**Computed band gaps for crystals of the CsCl type**

HSE06@PBE calculations performed in GPAW 26.7.0 provide the band gaps of the 9 crystals of the CsCl type collected here. The crystal structures used here had previously been relaxed with r2SCAN. No calculation is needed for the mean atomic mass, which follows from the composition given by the formula.

| crystal | mean atomic mass (u) | band gap (eV) |
|---|---|---|
| CsCl | 84.2 | 6.493 |
| LiCl | 21.2 | 5.678 |
| CsBr | 106.4 | 5.526 |
| RbBr | 82.7 | 5.170 |
| KBr | 59.5 | 5.112 |
| CsI | 129.9 | 4.682 |
| RbI | 106.2 | 4.316 |
| TlI | 165.6 | 2.276 |
| CsAu | 164.9 | 1.142 |

With 6.493 eV, CsCl has the largest band gap of all entries, whereas the band gap of CsAu, 1.142 eV, is the smallest. Band gap and mean atomic mass are negatively correlated in this set: crystals whose band gap is larger mostly have a lower mean atomic mass. The trend does not hold for CsCl and KBr. Although the band gap of CsCl, 6.493 eV, is larger than that of KBr, 5.112 eV, the mean atomic mass of CsCl (84.2 u) is higher than that of KBr (59.5 u). Down the group, the band gap rises at each step: KBr 5.112 eV, RbBr 5.170 eV, CsBr 5.526 eV.